We calculate the work function, density of states near the Fermi level and maximum atomic spin moment of 6 films that contain tellurium. We use LDA and run the calculations in VASP. The table below shows the results. All structures are first relaxed with PBEsol. Only then do we compute the values.

| crystal | crystal structure | film | work function (eV) | DOS within 0.2 eV of the Fermi level (states/eV per atom) | max. spin moment of an atom (μB) |
|---|---|---|---|---|---|
| ZnCrTe2(11-20) | R-3m | 3.9 Å | 4.66 | 0.4 | 3.63 |
| Cr2SbTe(11-20) | P-6m2 | 8.0 Å | 4.68 | 0.6 | 3.17 |
| Fe2TeSe(100) | Pmmn | 7.8 Å | 4.72 | 1.1 | 1.06 |
| CrPtTe2(11-20) | P-3m1 | 6.2 Å | 4.81 | 0.7 | 3.05 |
| MnFeTe2(10-10) | P-3m1 | 10.6 Å | 4.84 | 0.8 | 3.38 |
| MnPdTe2(10-10) | P-3m1 | 14.3 Å | 4.99 | 0.6 | 3.58 |

The maximum atomic spin moment and the density of states near the Fermi level tend to move in opposite directions. A larger maximum atomic spin moment usually goes with a lower density of states near the Fermi level. An exception is MnFeTe2(10-10) against Cr2SbTe(11-20): MnFeTe2(10-10) has the larger maximum atomic spin moment of the two (3.38 μB against 3.17 μB), yet its density of states near the Fermi level of 0.8 states/eV per atom is higher than that of Cr2SbTe(11-20) (0.6 states/eV per atom). The maximum atomic spin moment of ZnCrTe2(11-20) is 3.63 μB. This is the largest value here. The smallest value belongs to Fe2TeSe(100), at 1.06 μB.